## Density of states near the Fermi level, volume per atom and Fermi velocity of crystals with the rock-salt structure that contain arsenic

PBEsol calculations in GPAW supplied the density of states near the Fermi level, volume per atom and Fermi velocity of the 8 crystals with the rock-salt structure that contain arsenic in the following table. Unlike the other quantities, the mean atomic mass requires no calculation beyond the formula.

```json
[
  {"crystal": "AsTe", "DOS within 0.2 eV of the Fermi level (states/eV per atom)": 0.5, "volume per atom (Å³)": 24.851, "mean Fermi velocity (×10⁵ m/s)": 15.235, "mean atomic mass (u)": 101.26},
  {"crystal": "BAs", "DOS within 0.2 eV of the Fermi level (states/eV per atom)": 0.4, "volume per atom (Å³)": 11.967, "mean Fermi velocity (×10⁵ m/s)": 12.172, "mean atomic mass (u)": 42.87},
  {"crystal": "InAs", "DOS within 0.2 eV of the Fermi level (states/eV per atom)": 0.6, "volume per atom (Å³)": 22.454, "mean Fermi velocity (×10⁵ m/s)": 8.607, "mean atomic mass (u)": 94.87},
  {"crystal": "HfAs", "DOS within 0.2 eV of the Fermi level (states/eV per atom)": 0.4, "volume per atom (Å³)": 19.305, "mean Fermi velocity (×10⁵ m/s)": 8.364, "mean atomic mass (u)": 126.71},
  {"crystal": "AlAs", "DOS within 0.2 eV of the Fermi level (states/eV per atom)": 0.4, "volume per atom (Å³)": 18.137, "mean Fermi velocity (×10⁵ m/s)": 7.442, "mean atomic mass (u)": 50.95},
  {"crystal": "MnAs", "DOS within 0.2 eV of the Fermi level (states/eV per atom)": 0.6, "volume per atom (Å³)": 16.224, "mean Fermi velocity (×10⁵ m/s)": 6.250, "mean atomic mass (u)": 64.93},
  {"crystal": "NbAs", "DOS within 0.2 eV of the Fermi level (states/eV per atom)": 0.9, "volume per atom (Å³)": 17.690, "mean Fermi velocity (×10⁵ m/s)": 5.521, "mean atomic mass (u)": 83.91},
  {"crystal": "TiAs", "DOS within 0.2 eV of the Fermi level (states/eV per atom)": 0.7, "volume per atom (Å³)": 16.830, "mean Fermi velocity (×10⁵ m/s)": 4.512, "mean atomic mass (u)": 61.39}
]
```

Of the crystals in the table, AsTe has the largest volume per atom, at 24.851 Å³, and BAs the smallest, at 11.967 Å³. The mean atomic mass and the volume per atom broadly go together: crystals whose mean atomic mass is higher mostly have a larger volume per atom. A departure from this is found for MnAs and AlAs. Although the mean atomic mass of MnAs is higher (64.93 u versus 50.95 u), its volume per atom is smaller (16.224 Å³ versus 18.137 Å³).